None of the values in this table are measured. The band gap, formation energy, density and mean nearest-neighbour distance of these 9 crystals of space group Pbcn come from PBEsol calculations carried out in VASP.

| crystal | band gap (eV) | formation energy (eV/atom) | density (g/cm³) | mean nearest-neighbour distance (Å) |
|---|---|---|---|---|
| Mo2C | 0.000 | -0.2037 | 9.239 | 2.0854 |
| NbVO4 | 0.000 | -2.6187 | 5.443 | 1.9583 |
| Ta2C | 0.000 | -0.6197 | 15.216 | 2.1608 |
| W2C | 0.000 | -0.0877 | 17.039 | 2.0979 |
| VS2 | 0.000 | -0.8903 | 4.038 | 2.2399 |
| Y2S3 | 1.893 | -2.0947 | 3.851 | 2.6846 |
| MgH2 | 3.411 | -0.2125 | 1.486 | 1.9020 |
| LiInF4 | 4.139 | -2.6817 | 4.699 | 2.0125 |
| Y2O3 | 4.282 | -3.6365 | 5.423 | 2.2225 |

The formation energy and the mean nearest-neighbour distance of these crystals do not follow each other in any clear way. The mean nearest-neighbour distance runs from 1.9020 Å for MgH2 up to 2.6846 Å for Y2S3.